PBEsol calculations in VASP 6.6.1 give the density, Poisson's ratio, Debye temperature and maximum zone-centre phonon frequency without LO shift of the 10 crystals that contain manganese listed here.

\begin{tabular}{lrrrr}
\hline
crystal & density (g/cm³) & Poisson's ratio & elastic Debye temperature (K) & max. phonon at Γ, no LO shift (cm⁻¹) \\
\hline
MnZn3 (Cu3Au type) & 7.994 & 0.26 & 385 & 245.8 \\
MnCoS (half-Heusler) & 6.337 & 0.44 & 252 & 282.7 \\
Mn2ZnAl (P4/mmm) & 6.585 & 0.26 & 480 & 319.0 \\
MnFe3 (Pmm2) & 9.323 & 0.25 & 708 & 323.3 \\
MnAl2Mo3 (P4mm) & 7.693 & 0.29 & 491 & 355.1 \\
Ti2MnCo (P4/mmm) & 6.928 & 0.32 & 494 & 360.5 \\
MnCdCoSi (P4mm) & 8.169 & 0.28 & 439 & 385.1 \\
MnAlFe2 (Heusler) & 7.320 & 0.23 & 668 & 386.2 \\
NbMnO4 (I-4m2) & 4.929 & 0.35 & 473 & 604.3 \\
La2MnCdO6 (R-3) & 7.056 & 0.38 & 328 & 660.8 \\
\hline
\end{tabular}

- MnCoS has the highest Poisson's ratio, 0.44, and MnAlFe2 the lowest, 0.23.
- The Debye temperature mostly falls as the Poisson's ratio rises: a higher Poisson's ratio tends to mean a lower Debye temperature.
- One exception is Ti2MnCo. Its Poisson's ratio is higher than that of MnZn3, 0.32 against 0.26, but its Debye temperature is higher, 494 K against 385 K.
- For the 3 crystals that contain aluminium, the mean Poisson's ratio is 0.26. For the rest it is 0.33.